**Films with (11-20) faces compared by surface energy, density of states near the Fermi level and work function**

The table lists the surface energy, density of states near the Fermi level and work function of 16 films with (11-20) faces, calculated with PBEsol in the unnamed plane-wave code.

```
crystal,crystal structure,film,surface energy (J/m²),DOS within 0.2 eV of the Fermi level (states/eV per atom),work function (eV)
TiW2CN2(11-20),P-6m2,7.2 Å,3.58,0.559,4.4
TiV2C2(11-20),R-3m,8.8 Å,3.57,0.605,3.6
TiTaCN(11-20),R3m,4.6 Å,3.40,0.484,3.9
CoW(11-20),WC type,5.4 Å,2.99,1.109,4.3
VMoN2(11-20),P-6m2,4.2 Å,2.81,0.605,4.0
Hf3N2(11-20),R-3m,8.0 Å,2.68,0.598,3.2
YZrN2(11-20),R-3m,13.2 Å,2.63,0.295,2.3
MoGeC2(11-20),P3m1,6.4 Å,2.00,0.313,4.7
ZrCrCN(11-20),P3m1,4.5 Å,1.96,0.603,3.4
CoNiSi4(11-20),R-3m,9.4 Å,1.83,0.392,5.0
Fe3Ge2(11-20),P-6m2,7.9 Å,1.82,0.951,4.8
NaMoO2(11-20),R-3m,4.2 Å,1.40,0.611,2.4
Ni2AsP(11-20),P-6m2,5.2 Å,1.31,0.677,5.0
SrPt2Si(11-20),P6_222,4.1 Å,1.31,0.366,3.1
Sc3S2(11-20),R-3m,7.1 Å,1.26,0.933,3.2
ScIn3C3(11-20),P-6m2,5.7 Å,1.13,0.319,4.5
```

Here the density of states near the Fermi level does not follow the work function in any clear pattern.